### Computed change in volume per atom and density of states near the Fermi level of point defects in crystals that contain nitrogen

We calculated change in volume per atom and density of states near the Fermi level for 16 point defects in crystals that contain nitrogen. The method was PBEsol and the program was VASP. The results are collected in the table below.

| crystal | crystal structure | defect | change in volume (%) | DOS within 0.4 eV of the Fermi level (states/eV per atom) |
|---|---|---|---|---|
| Nb2Mo2CN3 | P3m1 | 25% V | -2.579 | 0.450 |
| GaIn3AsN3 | Pm | 16.7% Cd | -1.087 | 0.097 |
| AlGa3PN3 | P3m1 | 16.7% Si | -0.975 | 0.131 |
| Zr2HfN3 | P-3m1 | 16.7% O | -0.061 | 0.337 |
| Al2PN | R-3m | C-doped, cell of 28 atoms | -0.050 | 0.176 |
| Zr3HfN4 | Pm-3m | O-doped, cell of 64 atoms | 0.025 | 0.311 |
| HfNbN2 | P-6m2 | C-doped, cell of 36 atoms | 0.322 | 0.353 |
| Ti4BS2N | P-3m1 | C-doped, cell of 32 atoms | 0.346 | 0.310 |
| Zr5HfN6 | C2/m | 16.7% C | 1.406 | 0.294 |
| NbN | WC type | 5.56% Bi | 2.201 | 0.128 |
| ZrMoN2 | P-6 | 16.7% Pb | 2.216 | 0.364 |
| Hf3AlN | Cmcm | Cl-doped, cell of 30 atoms | 2.290 | 0.478 |
| HfWN2 | P-6m2 | Cl-doped, cell of 36 atoms | 2.995 | 0.404 |
| Zr3CN2 | P-3m1 | Pb-doped, cell of 24 atoms | 3.456 | 0.244 |
| Hf2Ti3C2N3 | Cm | 16.7% Si | 3.762 | 0.319 |
| AlGa2AsN2 | P3m1 | 25% O | 8.009 | 0.176 |

We find no clear trend connecting change in volume per atom and density of states near the Fermi level for these crystals.